Below are the shear modulus, Debye temperature and formation energy of 8 crystals that contain magnesium, each obtained from a MACE-MPA-0 calculation in MACE.

```json
[
  {"crystal": "Mg2SiGeAs4 (I-4)", "shear modulus (GPa)": 22.1, "elastic Debye temperature (K)": 278.05, "formation energy (eV/atom)": -0.29},
  {"crystal": "Mg4CdTe5 (R3m)", "shear modulus (GPa)": 11.7, "elastic Debye temperature (K)": 173.97, "formation energy (eV/atom)": -0.82},
  {"crystal": "MgNb2O6 (Cmmm)", "shear modulus (GPa)": 74.8, "elastic Debye temperature (K)": 578.59, "formation energy (eV/atom)": -2.75},
  {"crystal": "MgZnCd2S2O2 (Amm2)", "shear modulus (GPa)": 20.3, "elastic Debye temperature (K)": 268.97, "formation energy (eV/atom)": -1.26},
  {"crystal": "MgScGaO4 (R3m)", "shear modulus (GPa)": 63.5, "elastic Debye temperature (K)": 575.75, "formation energy (eV/atom)": -2.83},
  {"crystal": "Li6MgCl8 (Fm-3m)", "shear modulus (GPa)": 18.3, "elastic Debye temperature (K)": 370.48, "formation energy (eV/atom)": -1.93},
  {"crystal": "Mg3Te2Se (Imm2)", "shear modulus (GPa)": 14.1, "elastic Debye temperature (K)": 210.56, "formation energy (eV/atom)": -1.01},
  {"crystal": "Mg2GaIn3O8 (R-3m)", "shear modulus (GPa)": 58.2, "elastic Debye temperature (K)": 462.51, "formation energy (eV/atom)": -2.07}
]
```

Mg2SiGeAs4 has the highest formation energy in the table (-0.29 eV/atom), and MgScGaO4 has the lowest formation energy (-2.83 eV/atom). A higher formation energy mostly goes with a lower Debye temperature in this table. One case against the trend: for Mg2SiGeAs4 the formation energy is -0.29 eV/atom and the Debye temperature is 278.05 K, for Mg3Te2Se the formation energy is -1.01 eV/atom and the Debye temperature is 210.56 K. The higher formation energy here comes with the higher Debye temperature. Of the listed crystals, 4 contain oxygen. Their mean formation energy is -2.23 eV/atom, against -1.01 eV/atom for the remainder.